# Results for point defects in crystals that contain palladium: defect formation energy and density of states near the Fermi level

Here you will find 9 point defects in crystals that contain palladium together with their defect formation energy and density of states near the Fermi level. Every value comes from a PBE calculation run in VASP.

```
crystal       crystal structure                                             defect  defect formation energy (eV)  DOS within 0.4 eV of the Fermi level (states/eV per atom)
Al2Pd3                   I4/mmm        Pd vacancy (14-fold site), cell of 24 atoms                          0.36                                                       0.35
AuPdSn8                    C222                   H interstitial, cell of 31 atoms                          0.71                                                       0.41
NiPd2IrGe2               P2_1/m  Ir-on-Pd antisite (7-fold site), cell of 24 atoms                          1.13                                                       0.48
ZnPd2                      Pnma  Zn-on-Pd antisite (site 1 of 2), cell of 24 atoms                          1.50                                                       0.35
Ba2Hg3Pd7O14               C2/m          O vacancy (site 5 of 5), cell of 25 atoms                          1.52                                                       0.26
NiPdSi2                  P2_1/m                       Ni vacancy, cell of 31 atoms                          1.77                                                       0.32
Ni2Pd2Si3Ge                  Pm                  Ge interstitial, cell of 33 atoms                          2.72                                                       0.34
PdAs2                      Pa-3                  Pd interstitial, cell of 25 atoms                          2.85                                                       0.36
Au3Pd                Cu3Au type                  Pd interstitial, cell of 33 atoms                          4.03                                                       0.40
```

Knowing the density of states near the Fermi level of a crystal here tells you little about its defect formation energy. Of all entries, the O vacancy in Ba2Hg3Pd7O14 has the lowest density of states near the Fermi level and the Ir-on-Pd antisite in NiPd2IrGe2 the highest, at 0.26 states/eV per atom and 0.48 states/eV per atom respectively. The defects are neutral, and their energies are for atoms exchanged with the pure elements.